Elastic constant C13, elastic constant C11 and mean nearest-neighbour distance for crystals of three elements

For 18 crystals of three elements I ran PBEsol calculations in VASP. The table shows the resulting elastic constant C13, elastic constant C11 and mean nearest-neighbour distance.

| crystal | structure | C13 (GPa) | C11 (GPa) | mean nearest-neighbour distance (Å) |
|---|---|---|---|---|
| In2BiSb | P-4m2 | 32 | 63.6 | 2.8537 |
| GaAlN2 | P-4m2 | 153 | 383.6 | 1.9083 |
| AlInO3 | R-3 | 117 | 352.4 | 1.9391 |
| ZrGeO4 | P-42_1m | 154 | 270.2 | 1.9357 |
| Rb2PtH4 | I4/mmm | 12 | 21.5 | 2.0217 |
| TiWN | R3m | 206 | 443.4 | 2.0794 |
| ZrTi2C3 | I4/mmm | 112 | 476.9 | 2.1366 |
| LuScO3 | P-3m1 | 121 | 288.8 | 2.1482 |
| IrSnO4 | I4_1md | 174 | 441.2 | 1.9979 |
| Al6AsP5 | P3m1 | 45 | 152.9 | 2.3740 |
| BaCa2S3 | P-3m1 | 37 | 94.3 | 2.9050 |
| Mg2TeS | I-42d | 41 | 57.3 | 2.5425 |
| GaCuSe2 | P6_3/mmc | 39 | 70.7 | 2.3248 |
| Al2NiCu | R3m | 80 | 181.4 | 2.4669 |
| Hf3TiN4 | P4/mmm | 113 | 517.8 | 2.1711 |
| Nb2AlN | R-3m | 167 | 226.4 | 2.3456 |
| Tl3I2Br | P4/mmm | 16 | 41.8 | 3.4998 |
| Sr2WO4 | I4/mmm | 87 | 347.4 | 2.1220 |

Crystals with a higher elastic constant C13 mostly have a higher elastic constant C11 as well, though not in every case. One case that doesn't fit is Nb2AlN compared with ZrTi2C3. The elastic constant C13 of Nb2AlN is 167 GPa and that of ZrTi2C3 is 112 GPa, but the elastic constant C11 of Nb2AlN (226.4 GPa) is lower than the 476.9 GPa of ZrTi2C3. I also see this with ZrGeO4 compared to Hf3TiN4. The elastic constant C13 of ZrGeO4 is higher, 154 GPa against 113 GPa, while its elastic constant C11 is lower, 270.2 GPa against 517.8 GPa. The 4 crystals that contain nitrogen have a mean elastic constant C13 of 160 GPa, the others one of 76 GPa. Of all the entries, TiWN comes out with the highest elastic constant C13 (206 GPa), while the lowest elastic constant C13 belongs to Rb2PtH4 (12 GPa).